Films with (110) faces compared by band gap and ionisation energy

For 6 films with (110) faces, we calculated the band gap and ionisation energy with PBE, using GPAW 26.7.0, and collect the results here. Geometries were relaxed with PBEsol before the runs reported here.

```
crystal	crystal structure	film	band gap (eV)	ionisation energy (eV)
ZrTiO4(110)	Pmc2_1	3.6 Å	3.636	7.3
CsI(110)	CsCl type	12.7 Å	3.515	4.9
SiO2(110)	rutile	8.9 Å	3.479	7.6
ZrNF(110)	half-Heusler	5.5 Å	2.535	4.9
PbS(110)	rock salt	8.3 Å	1.278	4.4
Li3Sb(110)	Fm-3m	4.6 Å	0.532	3.4
```

In this set, the band gap is largest for ZrTiO4(110) (3.636 eV) and smallest for Li3Sb(110) (0.532 eV). Looking across the table, ionisation energy and band gap mostly move together, a higher ionisation energy usually meaning a larger band gap. Compare SiO2(110) and ZrTiO4(110): SiO2(110) has the higher ionisation energy, 7.6 eV against 7.3 eV, yet its band gap of 3.479 eV is smaller than the 3.636 eV found for ZrTiO4(110).